Crystals that contain molybdenum: formation energy, volume per atom and density of states near the Fermi level

Calculated with rVV10 in VASP, the formation energy, volume per atom and density of states near the Fermi level of 7 crystals that contain molybdenum are listed here. Calculations of this kind do not establish that all of these crystals can be made. Some exist only on paper.

| crystal | structure | formation energy (eV/atom) | volume per atom (Å³) | DOS within 0.2 eV of the Fermi level (states/eV per atom) |
|---|---|---|---|---|
| ReMoO6 | Amm2 | −1.873 | 12.6 | 0.202 |
| W7Mo | P-4m2 | 0.093 | 16.8 | 0.386 |
| NbMoSe3S | P3m1 | −0.751 | 21.4 | 0.483 |
| ReMoTe2S2 | P3m1 | −0.267 | 21.9 | 0.536 |
| PtMoSe4 | P-6m2 | −0.214 | 22.2 | 0.573 |
| PtMoTe2S2 | P3m1 | −0.211 | 22.6 | 0.583 |
| MoSe3 | Cmcm | −0.026 | 25.6 | 0.580 |

Where the density of states near the Fermi level is higher, the volume per atom is mostly larger too. An exception is PtMoTe2S2. Its density of states near the Fermi level, 0.583 states/eV per atom, is higher than that of MoSe3, 0.580 states/eV per atom, but its volume per atom, 22.6 Å³, is smaller than the 25.6 Å³ of MoSe3. At the ends of the volume per atom range stand ReMoO6, with 12.6 Å³, and MoSe3, with 25.6 Å³.